This table covers volume per atom and effective electron mass for 16 crystals that contain magnesium. The numbers come from calculations. They were run in GPAW with PBE.

```
crystal     structure  volume per atom (Å³)  electron mass (mₑ)
MgSnO3            R-3                  11.7                0.29
SrMgFeH6        F-43m                   9.5                0.94
MgZn6CdS8       P-42m                  21.2                0.18
MgHfO3            R3m                  14.3                0.41
MgZn2CdTe4         Pm                  32.2                0.10
Mg2H3F           Imma                  10.6                0.66
Mg4ZrSiO8        C2/m                  11.1                0.47
MgZrO3         I4/mcm                  12.6                0.34
MgO            P6_3mc                  12.3                0.34
SrMgCl4        P4/mmm                  25.3                0.42
MgZnAl4S8       F-43m                  18.8                0.42
SrMgBr4        P4/mmm                  30.6                0.32
Mg4H3F5          Imm2                  11.0                0.66
Mg2HfTiO6      P4/mmm                  12.6                0.27
CaMgC2O6          R-3                  11.1                1.99
MgCd2SeS2        Imm2                  26.1                0.16
```

Compare the effective electron mass with the volume per atom. Crystals with a larger effective electron mass mostly have a smaller volume per atom. This is a tendency, not a rule. SrMgCl4 and MgSnO3 break this trend. SrMgCl4 has the larger effective electron mass of the two, 0.42 mₑ against 0.29 mₑ. Yet its volume per atom is larger: 25.3 Å³ against 11.7 Å³. MgZnAl4S8 and MgO likewise go against the tendency. The effective electron mass of MgZnAl4S8 is 0.42 mₑ, and that of MgO is 0.34 mₑ. The larger effective electron mass belongs to MgZnAl4S8. Even so, MgZnAl4S8 has the larger volume per atom. Its value is 18.8 Å³, compared with 12.3 Å³ for MgO. Among these crystals, MgZn2CdTe4 has the largest volume per atom. SrMgFeH6 has the smallest one.